This table lists the maximum zone-centre phonon frequency without LO shift, elastic constant C44 and Grüneisen parameter of 11 crystals of three elements. The values were calculated with PET-OMAD-S in UPET.

```
crystal   structure  max. phonon at Γ, no LO shift (cm⁻¹)  C44 (GPa)  Grüneisen parameter at 300 K
NaSnP        P6_3mc                                 313.0       12.4                          1.45
BaAgAs        P-6m2                                 169.6       20.1                          1.60
NaFeAs       P4/nmm                                 304.4       25.5                          1.00
In3As2N       I-4m2                                 382.6       35.1                          0.87
CaRh2Ge2     I4/mmm                                 263.2       49.4                          1.58
GaBO3          R-3c                                1223.0       74.7                          1.29
Ni2AgSn     Heusler                                 212.5       80.2                          2.38
Sc3InN        Pm-3m                                 480.5       80.8                          1.38
TaW2Mo        F-43m                                 222.3       91.0                          1.63
Al3PN2        I-4m2                                 634.9       93.9                          0.52
Ti3InN4       Pm-3m                                 643.0      123.6                          1.22
```

Crystals with a higher maximum zone-centre phonon frequency without LO shift tend to have a smaller Grüneisen parameter. This is a general trend and not a strict rule. One exception can be seen when GaBO3 is compared with In3As2N. GaBO3 has the higher maximum zone-centre phonon frequency without LO shift, 1223.0 cm⁻¹ against 382.6 cm⁻¹. But its Grüneisen parameter is larger, 1.29 against 0.87. I split the table into two groups. The 4 crystals that contain nitrogen have a mean Grüneisen parameter of 1.00. For the rest, the mean is 1.56.